Below are 10 sheets that contain bismuth with their band gap and mean nearest-neighbour distance. All values were calculated with LDA using VASP.

```
crystal	form	band gap (eV)	mean nearest-neighbour distance (Å)
PbBi2Te4	single layer	0.94	3.090
SnBiSbTe4	2 layers	0.35	3.048
Bi3Sb3Te6Se2S	single layer	0.77	2.913
BiSbTeSe2	single layer	0.82	2.851
GeBi2Se4	single layer	0.00	2.792
Bi3P4	single layer	0.00	2.729
BiSbS3	3 layers	0.33	2.719
FeBi2Se4	single layer	0.00	2.711
GeBi2S4	single layer	0.00	2.672
Bi3N4	single layer	0.00	2.292
```

For the 4 crystals that contain tellurium, the mean band gap comes to 0.72 eV. The remaining crystals average 0.06 eV. Crystals with a larger mean nearest-neighbour distance tend to have a larger band gap as well. SnBiSbTe4 doesn't follow this tendency: its mean nearest-neighbour distance is larger than that of BiSbTeSe2 (3.048 Å against 2.851 Å), yet its band gap is smaller (0.35 eV against 0.82 eV). A further case is GeBi2Se4 compared with BiSbS3. With 2.792 Å against 2.719 Å, the mean nearest-neighbour distance of GeBi2Se4 is larger, yet its band gap is smaller: 0.00 eV for GeBi2Se4 and 0.33 eV for BiSbS3.